# Table of minimum direct gaps for crystals of space group Imm2

The following 6 crystals of space group Imm2 were calculated with r2SCANh in VASP, and the table gives their minimum direct gaps. The input structures were relaxed with PBE prior to this work. The column of mean atomic mass is included for reference and is determined by composition alone.

```
crystal   mean atomic mass (u)  minimum direct gap (eV)
Ga3AsP2                   57.7                    2.099
In2S3                     65.2                    1.856
Al3Sb2As                  66.6                    1.998
In3AsP2                   80.2                    0.989
In2Se3                    93.3                    1.220
In2Te3                   122.5                    1.013
```

Ga3AsP2 has the largest minimum direct gap in this set (2.099 eV). The smallest value is that of In3AsP2 (0.989 eV). In general, the minimum direct gap is smaller where the mean atomic mass is higher. The relation is a tendency, not a rule. Al3Sb2As and In2S3 do not follow this tendency. Al3Sb2As has the higher mean atomic mass (66.6 u against 65.2 u), but its minimum direct gap (1.998 eV) is larger than that of In2S3 (1.856 eV). For the series In2S3 1.856 eV, In2Se3 1.220 eV, In2Te3 1.013 eV, in which only one element changes down its group, each step lowers the minimum direct gap.